This table gives the densities of 10 crystals of two elements. The values are results of calculations with BEEF-vdW in VASP. One column differs in kind. The mean atomic mass follows from the formula and is not a calculated result.

```
crystal    structure  mean atomic mass (u)  density (g/cm³)
MgO2            Pa-3                  18.8              3.2
ZnS           P6_3mc                  48.7              3.9
NbIr          P4/mmm                 142.6             14.7
FeI2       CdI2 type                 103.2              4.9
HgTe     zinc blende                 164.1              7.1
CdS        rock salt                  72.2              5.6
GaP      zinc blende                  50.3              4.0
AlRu       CsCl type                  64.0              7.8
ZnS         wurtzite                  48.7              3.9
WC           WC type                  97.9             15.4
```

The density and the mean atomic mass tend to rise together. Where the density is higher, the mean atomic mass is mostly higher too. Not every pair follows this. AlRu has a density of 7.8 g/cm³, and FeI2 one of 4.9 g/cm³. The mean atomic mass of AlRu is lower, however, at 64.0 u compared with 103.2 u. Why is FeI2 less dense than AlRu, when its atoms are heavier? The answer lies in the volume per atom, 34.6 Å³ for FeI2 and 13.6 Å³ for AlRu. Density is mean atomic mass divided by this volume. Among these crystals, the density of WC is highest, namely 15.4 g/cm³. That of MgO2 is lowest, namely 3.2 g/cm³.